The table below lists the mean nearest-neighbour distance and work function of 14 films that contain tantalum. I calculate all values with PBEsol in GPAW.

| crystal | crystal structure | film | mean nearest-neighbour distance (Å) | work function (eV) |
|---|---|---|---|---|
| TaNbP2(010) | Pmm2 | 5.0 Å | 2.45 | 4.70 |
| TaN(11-20) | WC type | 4.4 Å | 2.11 | 4.22 |
| TaNbAs2(010) | Imm2 | 5.2 Å | 2.55 | 4.54 |
| TaW(110) | Cmme | 6.6 Å | 2.64 | 4.08 |
| TaW3(110) | Fm-3m | 6.7 Å | 2.70 | 4.92 |
| Ta2NbGe6(001) | C222 | 20.2 Å | 2.62 | 4.42 |
| TaB(001) | – | 8 Å, Ta at the surface | 2.07 | 3.73 |
| TaNbTe8(100) | P422 | 13.0 Å | 2.87 | 4.77 |
| TaNb(100) | Cmmm | 6.5 Å | 2.73 | 3.79 |
| TaCo3(0001) | R-3m | 10.3 Å | 2.47 | 5.18 |
| TiTa2VC4(010) | C2/m | 4.6 Å | 2.09 | 4.12 |
| Ta3SiAs2P3(100) | – | 12 Å, Si at the surface | 2.52 | 4.49 |
| Ta2NbC3(10-11) | P-62m | 5.0 Å | 2.03 | 4.84 |
| TaSi2(001) | I4/mmm | 8.2 Å | 2.55 | 4.19 |

Between the mean nearest-neighbour distance and the work function, this table shows no clear relation. Of all the crystals here, TaNbTe8(100) comes out with the largest mean nearest-neighbour distance (2.87 Å), while Ta2NbC3(10-11) has the smallest (2.03 Å). TaW3(110) and TaNb(100) have nearly the same mean nearest-neighbour distance, 2.70 Å and 2.73 Å, but their work function differs clearly: 4.92 eV against 3.79 eV.